# Crystals that contain silver: computed maximum zone-centre phonon frequency without LO shift and mean nearest-neighbour distance

For 14 crystals that contain silver, the maximum zone-centre phonon frequency without LO shift and mean nearest-neighbour distance were calculated with PBEsol using GPAW 26.7.0. The values are given below. The column with the mean atomic mass is derived from the formula, not from the calculated results.

```
crystal     structure  mean atomic mass (u)  max. phonon at Γ, no LO shift (cm⁻¹)  mean nearest-neighbour distance (Å)
InAg2Au         P-3m1                131.88                                   167                               2.8777
AlCd2AgTe4      I-42m                108.76                                   299                               2.6895
Cs3AgO       P6_3/mmc                104.52                                   313                               3.0250
AlAg2Pd         F-43m                 87.29                                   216                               2.7206
NiCuAgSn        F-43m                 87.20                                   189                               2.6683
CoAg          WC type                 83.40                                   230                               2.6668
CoAg        CsCl type                 83.40                                   229                               2.6083
Ag2BrCl          P3m1                 82.77                                   190                               2.5784
CuAgBi2O4       P-6m2                 81.67                                   668                               2.0382
ScAg        CsCl type                 76.41                                   169                               2.9271
Cs2AgBiF6       Fm-3m                 69.67                                   446                               2.4762
Ag3AsO3           R3c                 63.79                                   667                               1.9797
AgF         CsCl type                 63.43                                   153                               2.5611
LiAgCl2          R-3m                 46.43                                   279                               2.6107
```

Mean atomic mass and mean nearest-neighbour distance follow each other loosely: the crystals with a higher mean atomic mass are mostly those with a larger mean nearest-neighbour distance. An exception is found for CuAgBi2O4 and LiAgCl2: CuAgBi2O4 has the higher mean atomic mass of the two (81.67 u against 46.43 u), yet its mean nearest-neighbour distance is smaller (2.0382 Å against 2.6107 Å). Likewise, for NiCuAgSn and ScAg the mean atomic mass is higher for NiCuAgSn (87.20 u against 76.41 u), while the mean nearest-neighbour distance of NiCuAgSn is smaller (2.6683 Å against 2.9271 Å).